Crystals of space group Immm: density, formation energy and mean nearest-neighbour distance

The following table holds calculated values. It gives the density, formation energy and mean nearest-neighbour distance for 9 crystals of space group Immm. The calculations used MACE-MPA-0 in MACE. Mean atomic mass comes directly from the formula. The calculations do not produce it.

\begin{tabular}{lrrrr}
\hline
crystal & density (g/cm³) & formation energy (eV/atom) & mean nearest-neighbour distance (Å) & mean atomic mass (u) \\
\hline
Ge2PbS3 & 5.497 & -0.282 & 2.72 & 74.8 \\
Sr2CdPt2 & 8.845 & -0.755 & 2.93 & 135.6 \\
YSc2Sb3 & 5.567 & -0.999 & 2.96 & 90.7 \\
Cd5SeS4 & 5.960 & -0.505 & 2.74 & 76.9 \\
HgPb2S3 & 7.814 & -0.332 & 2.84 & 118.5 \\
In3Ni & 7.697 & -0.041 & 2.74 & 100.8 \\
Zr2Hf3CN4 & 10.886 & -1.664 & 2.27 & 78.6 \\
Ca2Cu3O5 & 5.035 & -1.622 & 2.05 & 35.1 \\
ZrHf2Se6 & 7.356 & -1.013 & 2.77 & 102.4 \\
\hline
\end{tabular}

Where the mean atomic mass is higher, the mean nearest-neighbour distance is usually larger too. HgPb2S3 and YSc2Sb3 form an exception. HgPb2S3 has the higher mean atomic mass of the two, with 118.5 u against 90.7 u. Its mean nearest-neighbour distance, however, is smaller, with 2.84 Å against 2.96 Å. The largest mean nearest-neighbour distance belongs to YSc2Sb3. The smallest mean nearest-neighbour distance belongs to Ca2Cu3O5.